## Fermi velocity and density of states near the Fermi level across crystals that contain platinum

Below are calculated Fermi velocity and density of states near the Fermi level for 7 crystals that contain platinum. Method: AM05, program: Elk. Structures: relaxed earlier with r2SCAN, then used as they were. No calculation is behind the mean atomic mass. It is read off the formula.

```
crystal     structure  mean atomic mass (u)  mean Fermi velocity (×10⁵ m/s)  DOS within 0.2 eV of the Fermi level (states/eV per atom)
PtSiPb   half-Heusler                143.46                             8.2                                                       0.41
HgPtSi   half-Heusler                141.25                             8.3                                                       0.48
NbPtRh2        P4/mmm                123.45                             3.7                                                       0.67
NbPtMo2        P4/mmm                119.97                             5.0                                                       1.02
CdPtSi   half-Heusler                111.86                             9.6                                                       0.42
ZnPtSi   half-Heusler                 96.18                            10.1                                                       0.39
LiPtSi   half-Heusler                 76.70                             8.3                                                       0.44
```

Fermi velocity and density of states near the Fermi level tend to move in opposite directions here. The crystals with a higher Fermi velocity mostly show a lower density of states near the Fermi level. HgPtSi and PtSiPb go against this. HgPtSi has the higher Fermi velocity of the two (8.3 ×10⁵ m/s against 8.2 ×10⁵ m/s), yet its density of states near the Fermi level is higher: 0.48 states/eV per atom against 0.41 states/eV per atom. The highest density of states near the Fermi level belongs to NbPtMo2 (1.02 states/eV per atom), the lowest to ZnPtSi (0.39 states/eV per atom).